Using SIESTA with vdW-DF2, we calculated the minimum direct gaps for 7 crystals that contain silicon. The table shows what came out. All structures used here had first been relaxed with r2SCAN. We list the mean atomic mass for reference. It is worked out from the formula, not from the calculations.

```
crystal           minimum direct gap (eV)  mean atomic mass (u)
SiC (R3m)                           3.676                  20.0
K6Si2O7 (P2_1/c)                    3.528                  26.9
TiSiC2 (P6_3mc)                     1.254                  25.0
Si3Ge (Fmm2)                        0.587                  39.2
Si3Sn (Fmm2)                        0.489                  50.7
SrCaSi (Pnma)                       0.453                  51.9
Ru4Si3Ge (R3)                       0.296                  70.1
```

The largest minimum direct gap belongs to SiC (3.676 eV). The smallest minimum direct gap belongs to Ru4Si3Ge (0.296 eV). The minimum direct gap and the mean atomic mass mostly move in opposite directions here. Not every pair fits. K6Si2O7 has a minimum direct gap of 3.528 eV and TiSiC2 one of 1.254 eV, so the minimum direct gap of K6Si2O7 is larger, but the mean atomic mass of K6Si2O7 is higher: 26.9 u, compared with 25.0 u for TiSiC2.